For 16 crystals of space group Fd-3m we calculated the minimum direct gap, density and volume per atom with LDA in VASP 6.6.1, and the table collects the results. The mean atomic mass is just the formula's atomic masses averaged, so it is not an output of the calculations.

```
crystal   minimum direct gap (eV)  density (g/cm³)  mean atomic mass (u)  volume per atom (Å³)
TiO2                        3.304             1.86                  26.6                  23.8
NaLi3S2                     3.191             1.88                  18.0                  15.9
SiO2                        5.304             1.97                  20.0                  16.9
K3NaS2                      1.669             2.02                  34.1                  28.0
CO2                         3.952             2.37                  14.7                  10.3
SnO2                        1.746             2.95                  50.2                  28.3
Si3N4                       3.369             4.07                  20.0                   8.2
SnS2                        1.046             4.51                  60.9                  22.4
Zr3N4                       0.619             5.93                  47.1                  13.2
NaAg3S2                     1.021             6.27                  68.5                  18.1
HfS2                        0.229             6.28                  80.9                  21.4
Ge3N4                       2.167             6.66                  39.1                   9.8
Ti2Bi2O7                    2.607             7.79                  56.9                  12.1
Sn2Bi2O7                    2.958             8.68                  69.8                  13.3
Y2Pt2O7                     1.870             8.84                  61.8                  11.6
NaAu3S2                     0.163             9.73                 113.0                  19.3
```

The minimum direct gap spans from 0.163 eV for NaAu3S2 up to 5.304 eV for SiO2. In general, a larger minimum direct gap comes with a lower mean atomic mass in this table, with some exceptions. Sn2Bi2O7 and Zr3N4 go against the trend. Sn2Bi2O7 has the larger minimum direct gap of the two (2.958 eV versus 0.619 eV), but its mean atomic mass of 69.8 u is higher than the 47.1 u we get for Zr3N4. A quick split helps here: the 7 crystals that contain oxygen come to 3.106 eV in mean minimum direct gap, the others to 1.497 eV.